**Computed mean nearest-neighbour distance and ionisation energy of films with (11-20) faces**

This entry records mean nearest-neighbour distance and ionisation energy of 11 films with (11-20) faces. The values were calculated with LDA, using SIESTA 5.4.2.

```
crystal          crystal structure                    film  mean nearest-neighbour distance (Å)  ionisation energy (eV)
CaPbTe2(11-20)                   –  9 Å, Te at the surface                                 3.04                   4.819
Pb2TeSe(11-20)                R-3m                   8.9 Å                                 2.91                   4.935
InSb(11-20)               wurtzite                   4.6 Å                                 2.77                   5.086
ZnSiSb2(11-20)                P3m1                   8.6 Å                                 2.56                   4.662
ZnHgTeSe(11-20)               P3m1                   4.3 Å                                 2.49                   5.731
Ga3As2P(11-20)                P3m1                   7.9 Å                                 2.38                   5.156
Li2S(11-20)               P6_3/mmc                   9.7 Å                                 2.29                   5.037
Si3C(11-20)                   P3m1                   6.7 Å                                 1.98                   4.753
LiBiO3(11-20)                 R-3c                  10.8 Å                                 1.95                   7.517
VTlC2(11-20)                   R3m                   5.2 Å                                 1.94                   4.603
Al4PN3(11-20)                 P3m1                   6.5 Å                                 1.88                   5.004
```

In mean nearest-neighbour distance, the table spanned 1.88 Å (Al4PN3(11-20)) to 3.04 Å (CaPbTe2(11-20)). No clear relation between mean nearest-neighbour distance and ionisation energy was found in this table. Although Si3C(11-20) and LiBiO3(11-20) were close in mean nearest-neighbour distance (1.98 Å, 1.95 Å), their ionisation energy was not: 4.753 eV for Si3C(11-20), 7.517 eV for LiBiO3(11-20).